Crystals that contain selenium and their calculated Young's modulus, density, longitudinal speed of sound and Poisson's ratio

We computed the Young's modulus, density, longitudinal speed of sound and Poisson's ratio of 6 crystals that contain selenium with rev-vdW-DF2 in CP2K 2026.2. The values are listed below.

```
crystal    structure  Young's modulus (GPa)  density (g/cm³)  longitudinal speed of sound (km/s)  Poisson's ratio
ZnSe     zinc blende                     67            5.095                               4.278             0.31
Ge4SeS3          R3m                     65            4.400                               4.172             0.24
Sn2TeSe       P4/mmm                     65            5.922                               3.614             0.25
Cd2TeSe       P4/mmm                     64            6.853                               3.587             0.31
Pb2TeSe       P4/mmm                     62            7.734                               3.122             0.25
Hg2SeS         P-4m2                     31            7.405                               2.926             0.39
```

Of all entries, Pb2TeSe shows the highest density, at 7.734 g/cm³, while Ge4SeS3 shows the lowest density, at 4.400 g/cm³. In most cases, a higher density goes together with a lower longitudinal speed of sound. The trend does not hold for ZnSe and Ge4SeS3. Although ZnSe has the higher density of the two (5.095 g/cm³ against 4.400 g/cm³), its longitudinal speed of sound is higher than that of Ge4SeS3 (4.278 km/s against 4.172 km/s). Averaged over the 3 crystals that contain tellurium, the density is 6.836 g/cm³. For the others, the mean is 5.633 g/cm³.